## Overview of effective electron mass and effective hole mass in crystals of space group I-4m2

Calculated with PBEsol in VASP, the effective electron mass and effective hole mass of 11 crystals of space group I-4m2 are collected in the table below.

\begin{tabular}{lrr}
\hline
crystal & electron mass (mₑ) & hole mass (mₑ) \\
\hline
LuNbSiGeO8 & 2.3 & 3.98 \\
Sc2AgAsSe2 & 1.1 & 0.86 \\
MgScTe2I & 0.6 & 0.92 \\
LuYP2O8 & 0.5 & 2.82 \\
GaB2P3 & 0.3 & 0.25 \\
Al2InP3 & 0.3 & 0.28 \\
Mg3Hg2S5 & 0.2 & 0.50 \\
MgZn4Te5 & 0.1 & 0.23 \\
ZnCd4TeS4 & 0.1 & 0.52 \\
Al5In2Sb7 & 0.1 & 0.13 \\
Cd5Se4S & 0.1 & 0.16 \\
\hline
\end{tabular}

Of all entries, LuNbSiGeO8 has the largest effective hole mass, at 3.98 mₑ, and Al5In2Sb7 the smallest, at 0.13 mₑ. Effective hole mass and effective electron mass tend to rise together here: a larger effective electron mass mostly comes with a larger effective hole mass. GaB2P3 and ZnCd4TeS4 go against this tendency. The effective electron mass of GaB2P3 is larger (0.3 mₑ against 0.1 mₑ), but its effective hole mass is smaller (0.25 mₑ against 0.52 mₑ). A further exception is Sc2AgAsSe2: its effective electron mass of 1.1 mₑ is larger than the 0.5 mₑ of LuYP2O8, yet its effective hole mass, 0.86 mₑ, is smaller than that of LuYP2O8 (2.82 mₑ). As with all such calculations, the results say nothing about whether every crystal here can be made, and some are only on paper.